# Films that contain oxygen and their electron affinity and band gap

The electron affinity and band gap shown here for 11 films that contain oxygen were obtained by calculation, with HSE06 as the method and VASP as the program. The crystal structures were relaxed beforehand with PBEsol.

```
crystal	crystal structure	film	electron affinity (eV)	band gap (eV)
AgIO4(100)	I-42m	7.8 Å	5.9	1.49
Ag6TeO6(11-20)	R-3	10.3 Å	4.3	1.37
HfO2(001)	Pbca	15.1 Å	3.4	4.85
Zn2SO(110)	P4/mmm	9.5 Å	4.3	1.92
TiO2(001)	Pbcn	9.8 Å	4.0	4.03
Si2N2O(110)	Cmc2_1	9.4 Å	2.5	5.14
LaTaSi2O8(100)	I-4m2	3.4 Å	4.5	3.28
AlInO3(10-10)	P6_3/mmc	5.6 Å	4.0	3.08
AlGaO3(11-20)	R3c	9.8 Å	4.3	3.94
LiAlO2(001)	P4_12_12	14.1 Å	2.0	5.54
MgZn3O4(11-20)	P3m1	8.1 Å	3.6	3.34
```

The electron affinity and the band gap tend to run against each other. Where the electron affinity is larger, the band gap is mostly smaller. AlGaO3(11-20) does not fit this tendency: its electron affinity is larger than that of AlInO3(10-10) (4.3 eV against 4.0 eV), yet its band gap is larger (3.94 eV against 3.08 eV). No crystal in the table exceeds AgIO4(100) in electron affinity, which reaches 5.9 eV there, and none falls below LiAlO2(001), at 2.0 eV.